**A table of minimum direct gap, effective electron mass and effective hole mass for crystals that contain tellurium**

Here we look at 9 crystals that contain tellurium. For each one, HSE06 calculations in VASP 6.6.1 gave the minimum direct gap, effective electron mass and effective hole mass shown in the table. All structures had first been relaxed with a separate method, r2SCAN.

| crystal | structure | minimum direct gap (eV) | electron mass (mₑ) | hole mass (mₑ) |
|---|---|---|---|---|
| SrCa2Te3 | P-3m1 | 3.37 | 0.341 | 0.338 |
| SrMgTe2 | R-3m | 2.78 | 0.321 | 0.318 |
| Al2TeC | I-42d | 1.41 | 0.283 | 0.419 |
| CdCu2GeTe4 | I-4 | 0.55 | 0.230 | 0.151 |
| MgCu2GeTe4 | I-4 | 0.82 | 0.227 | 0.207 |
| Pb8Te4SeS3 | R-3m | 1.02 | 0.151 | 0.136 |
| Mg3Hg2Te5 | I-4m2 | 1.40 | 0.133 | 0.332 |
| Zn3Te2Se | Imm2 | 2.05 | 0.123 | 0.268 |
| Ge8Te4SeS3 | R-3m | 0.50 | 0.094 | 0.045 |

The largest effective hole mass in the table belongs to Al2TeC (0.419 mₑ), the smallest to Ge8Te4SeS3 (0.045 mₑ). As a rule, the larger the minimum direct gap, the larger the effective hole mass, though not without exceptions. One pair that goes against it is SrMgTe2 (minimum direct gap 2.78 eV, effective hole mass 0.318 mₑ) and Al2TeC (minimum direct gap 1.41 eV, effective hole mass 0.419 mₑ). SrMgTe2 has the larger minimum direct gap, yet its effective hole mass is smaller. The 3 crystals that contain germanium have a mean effective hole mass of 0.134 mₑ, the others one of 0.302 mₑ.